UPET 0.3.1 calculations with PET-OMat-S gave the Young's modulus, formation energy and volume per atom of the 14 crystals that contain calcium in the table. Unlike the other columns, the mean atomic mass is fixed by the formula alone.

```
crystal	structure	mean atomic mass (u)	Young's modulus (GPa)	formation energy (eV/atom)	volume per atom (Å³)
CaMgB8	Pmn2_1	15	285.63	-0.18	9.4
CaZrMn4Si4	C2/m	46	177.48	-0.53	15.2
CaAgPt4	Cmmm	155	98.56	-0.45	19.6
CaAg3	Cu3Au type	91	24.21	-0.14	21.4
CaAl2	cubic Laves	31	109.84	-0.33	21.5
CaMgScGe2	Cmmm	51	108.62	-0.59	21.7
Ca4Si5Ge3	R3m	43	99.48	-0.41	23.3
CaY2SnS6	P-6m2	53	20.59	-1.37	26.0
Sr2Ca2LiGaAs4	Cm	63	56.25	-0.97	26.5
Ca3Y3Sn2	Pmmm	78	60.92	-0.37	29.9
CaY2TeSe3	Pm	83	60.77	-1.82	30.4
BaCaSb4	Pm	111	44.38	-0.65	33.0
Ca2SbBr	P-6m2	70	26.66	-1.33	38.2
Ca4I5Br3	Cm	86	17.00	-1.89	39.8
```

In this table, a larger volume per atom usually comes with a lower Young's modulus. Not every pair fits. Although the volume per atom of Ca3Y3Sn2 is larger than that of CaAg3 (29.9 Å³, 21.4 Å³), its Young's modulus, 60.92 GPa, is higher than the 24.21 GPa of CaAg3. No crystal in the table exceeds CaMgB8 in Young's modulus (285.63 GPa), and none falls below Ca4I5Br3 (17.00 GPa).